For 10 crystals of space group Cm that contain carbon, the volume per atom and formation energy listed here were calculated with PBE, using GPAW.

```
crystal     volume per atom (Å³)  formation energy (eV/atom)
TaNbCN                      11.2                     −0.7220
HfTi2Si3C6                  12.4                     −0.0790
Ta7WSi2C6                   12.8                     −0.3310
Si4C                        15.8                      0.1427
Ta3Ge3SnC                   16.4                      0.0372
Ge7SnC4                     16.4                      0.6254
SnC                         18.5                      0.8571
ZrSi5Ge4C2                  18.6                      0.1431
Si3Ge7C2                    18.7                      0.3946
Ge3Sn5C2                    23.7                      0.5376
```

In general, a higher formation energy goes together with a larger volume per atom, though not in every case. An exception appears with Ge7SnC4 and ZrSi5Ge4C2. Although Ge7SnC4 has the higher formation energy (0.6254 eV/atom against 0.1431 eV/atom), its volume per atom of 16.4 Å³ is smaller than the 18.6 Å³ of ZrSi5Ge4C2.

In the comparison of SnC with Si3Ge7C2, the tendency is also broken. Here SnC shows the higher formation energy, 0.8571 eV/atom as opposed to 0.3946 eV/atom, but a volume per atom of 18.5 Å³ that is smaller than the 18.7 Å³ of Si3Ge7C2. At the top of the range in volume per atom stands Ge3Sn5C2 with 23.7 Å³, while TaNbCN, with 11.2 Å³, sits at the bottom.